Below you will find 7 crystals with the Heusler structure that contain antimony. Their density of states near the Fermi level, elastic constant C44 and lattice parameter a were calculated with PBEsol, and Quantum ESPRESSO was the program used.

| crystal | DOS within 0.2 eV of the Fermi level (states/eV per atom) | C44 (GPa) | a (Å) |
|---|---|---|---|
| MgNi2Sb | 0.4 | 75.00 | 6.10 |
| NaAg2Sb | 0.1 | 40.21 | 6.84 |
| NaAu2Sb | 0.3 | 38.90 | 6.81 |
| MnPd2Sb | 0.4 | 61.19 | 6.37 |
| Li2CuSb | 0.3 | 56.66 | 6.23 |
| FeNi2Sb | 1.1 | 75.33 | 5.92 |
| MnNi2Sb | 0.5 | 83.45 | 5.97 |

One trend stands out: when the elastic constant C44 is higher, the lattice parameter a is in most cases smaller. Looking closely, NaAg2Sb and NaAu2Sb do not fit the pattern. The elastic constant C44 is 40.21 GPa for NaAg2Sb and 38.90 GPa for NaAu2Sb, while the lattice parameter a is 6.84 Å for NaAg2Sb and 6.81 Å for NaAu2Sb, so the lattice parameter a of NaAg2Sb is larger. If we average separately, the 3 crystals that contain nickel reach a mean elastic constant C44 of 77.93 GPa, and the rest reach 49.24 GPa. Looking down the column, MnNi2Sb has the highest elastic constant C44 in the table (83.45 GPa), while NaAu2Sb has the lowest (38.90 GPa).